## Computed defect formation energy, maximum shift of a host atom and outward shift of the neighbours across point defects in crystals that contain carbon

Below are 7 point defects in crystals that contain carbon with their defect formation energy, maximum shift of a host atom and outward shift of the neighbours, as calculated in UPET with PET-OMAD-S.

| crystal | crystal structure | defect | defect formation energy (eV) | max. shift of a host atom (Å) | mean outward shift of neighbours (Å) |
|---|---|---|---|---|---|
| ZrTaC2 | Pmm2 | Ta-on-Zr antisite (site 1 of 3), cell of 24 atoms | 0.6 | 0.051 | 0.0 |
| Nb3CN2 | P-6m2 | Nb vacancy (next to 6 N), cell of 23 atoms | 4.2 | 0.126 | 0.1 |
| ScTaC2 | Pmmn | Sc vacancy, cell of 31 atoms | 7.5 | 0.082 | 0.1 |
| SiC | P6_3mc | C-on-Si antisite (site 1 of 3), cell of 48 atoms | 3.2 | 0.229 | -0.2 |
| TaMoCN | P3m1 | Mo vacancy (site 2 of 2), cell of 31 atoms | 3.5 | 0.095 | 0.0 |
| Zr2HfCN2 | P3m1 | Hf-on-Zr antisite (next to 6 N), cell of 24 atoms | 0.0 | 0.032 | 0.0 |
| SnC | P6_3mc | C vacancy (site 2 of 2), cell of 31 atoms | 0.0 | 0.031 | 0.0 |

The C-on-Si antisite in SiC comes out with the largest maximum shift of a host atom, at 0.229 Å, while the C vacancy in SnC has the smallest maximum shift of a host atom, at 0.031 Å. On the whole, the maximum shift of a host atom and the defect formation energy go up together: a larger maximum shift of a host atom tends to come with a higher defect formation energy. The C-on-Si antisite in SiC and the Sc vacancy in ScTaC2 do not follow this. The maximum shift of a host atom of the C-on-Si antisite in SiC is larger (0.229 Å versus 0.082 Å), but its defect formation energy of 3.2 eV is lower than the 7.5 eV of the Sc vacancy in ScTaC2.